The following table gathers calculated formation energy, minimum direct gap and density for 7 crystals that contain silicon. The calculations were performed in SIESTA at the revPBE level. It should be borne in mind that the mean atomic mass follows from the formula rather than from the calculations.

```
crystal         formation energy (eV/atom)  mean atomic mass (u)  minimum direct gap (eV)  density (g/cm³)
SnSiO4 (F-43m)                       −1.62                  35.1                     2.25             2.47
TiSi3O8 (R3m)                        −2.66                  21.7                     4.23             1.86
ZrSi3O8 (R3m)                        −2.68                  25.3                     4.89             2.04
Zr3SiO8 (R-3m)                       −2.85                  35.8                     2.45             5.58
SiGeO4 (F-43m)                       −1.77                  27.5                     3.56             2.29
Si5GeN8 (I-4)                        −0.78                  23.2                     3.57             3.77
Hf3SiO8 (Immm)                       −3.03                  57.6                     2.63             8.17
```

- On the whole, crystals with a larger minimum direct gap have a lower mean atomic mass, though the tendency is not without exceptions.
- Compare Hf3SiO8 with SnSiO4: the minimum direct gap is larger for Hf3SiO8 (2.63 eV, against 2.25 eV), whereas the mean atomic mass is higher (57.6 u, against 35.1 u).
- The minimum direct gap ranges from 2.25 eV for SnSiO4 to 4.89 eV for ZrSi3O8.